# Results for crystals that contain caesium: volume per atom and formation energy

Values of volume per atom and formation energy for 12 crystals that contain caesium are given below. They were calculated with UPET at the PET-MAD-S 1.6 level. The atomic mass column is taken from the formula. It was not calculated.

```
crystal	structure	volume per atom (Å³)	formation energy (eV/atom)	mean atomic mass (u)
CsLaTeSe	Pmm2	52.64	-1.6165	119.6
Cs2Pb2Br3Cl3	Pmmm	39.19	-1.6928	102.6
Cs2ScInI6	Fm-3m	46.46	-1.5585	118.7
CsYCdN2	P-4m2	24.94	-0.4941	72.4
CsGeIBr2	Amm2	39.07	-1.2648	98.4
Cs2SiTe4	P-1	44.74	-0.7824	114.9
Cs3RbLi2In2Cl12	R3m	27.86	-1.9691	57.7
CsPbF3	Amm2	22.29	-2.7279	79.4
Cs2Pb2I3Cl3	Pmm2	43.86	-1.5301	116.7
Cs2Pb2Br3Cl3	P-4m2	39.27	-1.6863	102.6
CsSr2AsI2	P-6m2	40.83	-1.6959	106.1
Cs4Hg2TeS3	Pm	40.18	-1.0216	115.7
```

The mean atomic mass and the volume per atom tend to increase together in this table. An exception: CsPbF3 has a higher mean atomic mass than Cs3RbLi2In2Cl12 (79.4 u against 57.7 u), yet its volume per atom of 22.29 Å³ is smaller than the 27.86 Å³ of Cs3RbLi2In2Cl12.